Below are 14 crystals that contain titanium with their electron–phonon coupling constant and c-axis phonon-limited resistivity at 300 K. The values come from calculations with r2SCAN, run in the unnamed code. The mean atomic mass is not a calculated result. It follows from the formula.

| crystal | electron–phonon coupling λ | mean atomic mass (u) | c-axis phonon-limited resistivity at 300 K (μΩ cm) |
|---|---|---|---|
| TiB2 (P6/mmm) | 0.126 | 23.16 | 8.1 |
| Ti2N (rutile) | 0.375 | 36.58 | 13.7 |
| TiAl2Cu (P4/mmm) | 0.337 | 41.34 | 24.1 |
| ZrTiN2 (P-6m2) | 0.385 | 41.78 | 12.2 |
| TiMoN2 (P-6m2) | 1.165 | 42.96 | 130.1 |
| TiNb4CN4 (P3m1) | 0.843 | 48.75 | 748.5 |
| Ti3TaAl2N2 (P3m1) | 0.305 | 50.82 | 67.8 |
| TiVGe2 (P4/mmm) | 0.882 | 61.02 | 69.0 |
| TiMo2N (P4/nmm) | 0.938 | 63.44 | 71.4 |
| Ti3Mo2 (R-3m) | 0.815 | 67.10 | 39.5 |
| Ti2WSi2 (P4/mbm) | 0.247 | 67.15 | 34.2 |
| Ti2Pd (I4/mmm) | 0.296 | 67.38 | 20.0 |
| TiAlWMo (P4mm) | 0.208 | 88.66 | 59.3 |
| TiTa2N (P4/nmm) | 0.495 | 105.94 | 70.4 |

Crystals with a higher c-axis phonon-limited resistivity at 300 K mostly have a larger electron–phonon coupling constant. Compare TiAlWMo and ZrTiN2. TiAlWMo has a higher c-axis phonon-limited resistivity at 300 K, 59.3 μΩ cm against 12.2 μΩ cm. Yet its electron–phonon coupling constant is smaller, 0.208 against 0.385. Compare also Ti2WSi2 with Ti2N. Ti2WSi2 has the higher c-axis phonon-limited resistivity at 300 K of the two (34.2 μΩ cm and 13.7 μΩ cm). Even so, the electron–phonon coupling constant of Ti2WSi2 is smaller: 0.247, against 0.375 for Ti2N. The electron–phonon coupling constant is largest for TiMoN2 (1.165) and smallest for TiB2 (0.126).

Whether all of these crystals can be made is not settled by these calculations. Some are only on paper.